Computed mean nearest-neighbour distance and density across crystals of space group P6_3mc that contain carbon

Here are 9 crystals of space group P6_3mc that contain carbon, with their mean nearest-neighbour distance and density as calculated with LDA using GPAW 26.7.0. The column for mean atomic mass is the exception here: it is read off the formula, not computed.

\begin{tabular}{lrrr}
\hline
crystal & mean nearest-neighbour distance (Å) & mean atomic mass (u) & density (g/cm³) \\
\hline
VAlC2 & 1.885 & 25.49 & 3.76 \\
TiC & 2.006 & 29.94 & 4.43 \\
GeC & 1.966 & 42.32 & 5.99 \\
TaSbC2 & 2.074 & 81.68 & 7.79 \\
TaPC2 & 1.852 & 58.99 & 8.64 \\
WSiC2 & 1.915 & 58.99 & 8.66 \\
TaGeC2 & 2.009 & 69.40 & 8.97 \\
TaBiC2 & 2.101 & 103.49 & 9.62 \\
HfC & 2.155 & 95.25 & 11.39 \\
\hline
\end{tabular}

Where the mean atomic mass is higher, the mean nearest-neighbour distance is mostly larger too. TaPC2 and TiC go against this tendency. TaPC2 has the higher mean atomic mass (58.99 u against 29.94 u), yet its mean nearest-neighbour distance is smaller than that of TiC: 1.852 Å compared with 2.006 Å.